Poisson's ratio and Debye temperature, computed for crystals of space group Imm2

Below you'll find the Poisson's ratio and Debye temperature of 8 crystals of space group Imm2. Everything was calculated in UPET 0.3.1 at the PET-OMat-S level.

| crystal | Poisson's ratio | elastic Debye temperature (K) |
|---|---|---|
| VWN2 | 0.26 | 668.48 |
| ZrNb2CN2 | 0.28 | 625.97 |
| B3SbAsP | 0.17 | 617.01 |
| TiVP2 | 0.26 | 572.64 |
| Hf3MoN4 | 0.27 | 500.25 |
| AlCo2Cu2 | 0.33 | 406.29 |
| CoNi2Pt2 | 0.32 | 339.50 |
| MgCd2Te2S | 0.33 | 187.40 |

Poisson's ratio and Debye temperature mostly pull in opposite directions in this table. One exception is ZrNb2CN2 against TiVP2: ZrNb2CN2 has the higher Poisson's ratio (0.28 versus 0.26), but its Debye temperature is higher, 625.97 K versus 572.64 K.